## Calculated minimum optical phonon frequency, elastic constant C11 and Debye temperature of crystals of two elements

We compute the minimum optical phonon frequency, elastic constant C11 and Debye temperature of 12 crystals of two elements with PET-OMAD-S, using UPET, and collect the results in the table below.

```
crystal   structure  min. optical phonon at Γ (cm⁻¹)  C11 (GPa)  elastic Debye temperature (K)
Ag2Sb          R-3m                            50.79      102.0                          187.3
MoPb2        P6_222                            40.02      138.1                          207.9
MgSe       wurtzite                            42.08       66.3                          210.1
Ag5Pt3         R-3m                            80.95      272.7                          252.5
ZnAg3    Cu3Au type                           106.60      142.2                          254.9
HfH2         I4/mmm                          1101.45      216.2                          267.2
HfZn3    Cu3Au type                           107.10      112.7                          299.2
VZn3     Cu3Au type                           155.89      196.4                          417.1
NiS             R3m                           160.16      233.0                          466.6
NbSi2        P6_422                           149.29      308.3                          615.4
TiAl3        I4/mmm                           200.64      186.5                          644.2
Be5Pd         F-43m                           272.10      311.8                          798.1
```

With 311.8 GPa, Be5Pd reaches the highest elastic constant C11 of the set. MgSe marks the other end with 66.3 GPa. A higher Debye temperature mostly goes with a higher elastic constant C11 in this set. One exception is TiAl3: its Debye temperature is higher than that of Ag5Pt3 (644.2 K against 252.5 K), yet its elastic constant C11 is lower (186.5 GPa against 272.7 GPa). Although the Debye temperature of Ag5Pt3 (252.5 K) is close to that of ZnAg3 (254.9 K), their elastic constant C11 differs clearly, at 272.7 GPa and 142.2 GPa.